## Crystals that contain cobalt: calculated maximum atomic spin moments

For this exercise we took 14 crystals that contain cobalt and calculated their maximum atomic spin moments with HISS, using the unnamed plane-wave code. The results are in the table. Before these calculations, the crystal structures had been relaxed with PBEsol. Note for beginners: the mean atomic mass was obtained from the chemical formula alone, not from the calculations.

```
crystal,structure,max. spin moment of an atom (μB),mean atomic mass (u)
ZnFe2Co4Si,P4/mmm,3.23,55.1
Co3Mo,P6_3/mmc,1.92,68.2
Sc2InCo,P4/mmm,1.73,65.9
Fe7Co,Fm-3m,2.93,56.2
Sc2AlCo,P4/mmm,1.72,44.0
CoCu8,I4/mmm,1.94,63.0
Co3As,Pm-3n,2.09,62.9
FeCo3,Cu3Au type,3.59,58.2
Sc2GaCo,P4/mmm,1.74,54.6
Fe3Co5,I4/mmm,3.36,57.8
MnCoGe,P6_3/mmc,3.89,62.2
CoNi8,I4/mmm,2.23,58.7
FeCo2Si,Heusler,3.36,50.4
ZnFeCo2,Heusler,3.22,59.8
```

The largest maximum atomic spin moment in the table belonged to MnCoGe, with 3.89 μB, and the smallest to Sc2AlCo, with 1.72 μB. We looked for a trend between the maximum atomic spin moment and the mean atomic mass and did not find one in this table. Sc2InCo and Sc2AlCo had nearly the same maximum atomic spin moment (1.73 μB and 1.72 μB), but their mean atomic mass differed clearly: 65.9 u against 44.0 u. We split the table into two groups. The 3 crystals that contain scandium had a mean maximum atomic spin moment of 1.73 μB, and the rest had a mean of 2.89 μB. In the series Sc2AlCo 1.72 μB, Sc2GaCo 1.74 μB, Sc2InCo 1.73 μB, only one element changed, each time to the next one down the same group. The maximum atomic spin moment did not change in one direction throughout.